**Point defects in crystals that contain nitrogen and their calculated substitution energy, change in volume per atom and distance to the site's neighbours**

Calculated values of the substitution energy, change in volume per atom and distance to the site's neighbours are reported for 9 point defects in crystals that contain nitrogen. All calculations were performed with UPET at the PET-OMat-S+D3(BJ) level.

| crystal | crystal structure | defect | substitution energy (eV) | change in volume (%) | mean distance to neighbours (Å) |
|---|---|---|---|---|---|
| In5BP2N4 | P3m1 | Si-doped, cell of 36 atoms | -1.1 | -2.272 | 1.8004 |
| SiGeSnN4 | Cc | Ga-doped, cell of 28 atoms | -0.8 | -1.776 | 1.8859 |
| AgNO2 | Imm2 | S-doped, cell of 32 atoms | -1.3 | 0.317 | 1.5184 |
| Al2InN3 | P3m1 | Ga-doped, cell of 36 atoms | 1.8 | 0.534 | 1.9975 |
| Si3Ge3N8 | P-6 | C-doped, cell of 28 atoms | 2.7 | 0.995 | 1.8830 |
| GaIn2N3 | P3m1 | Sn-doped, cell of 36 atoms | 1.0 | 1.630 | 2.1394 |
| Si3N4 | P31c | Ga-doped, cell of 28 atoms | 3.2 | 2.494 | 1.8771 |
| YAl2N3 | P-3m1 | Pb-doped, cell of 24 atoms | 6.0 | 5.503 | 2.2629 |
| GaAlN2 | Cm | P-doped, cell of 24 atoms | 3.2 | 5.646 | 2.1875 |

Among the crystals listed, Pb-doped YAl2N3 exhibits the largest distance to the site's neighbours, at 2.2629 Å, while S-doped AgNO2 exhibits the smallest, at 1.5184 Å. Crystals with a larger change in volume per atom tend to show a larger distance to the site's neighbours as well. An exception is provided by Ga-doped Si3N4 and Ga-doped Al2InN3: Ga-doped Si3N4 has the larger change in volume per atom (2.494 % against 0.534 %), yet its distance to the site's neighbours is smaller (1.8771 Å against 1.9975 Å). Neutral defects are considered, with energies referenced to the pure elements as the source and sink of atoms.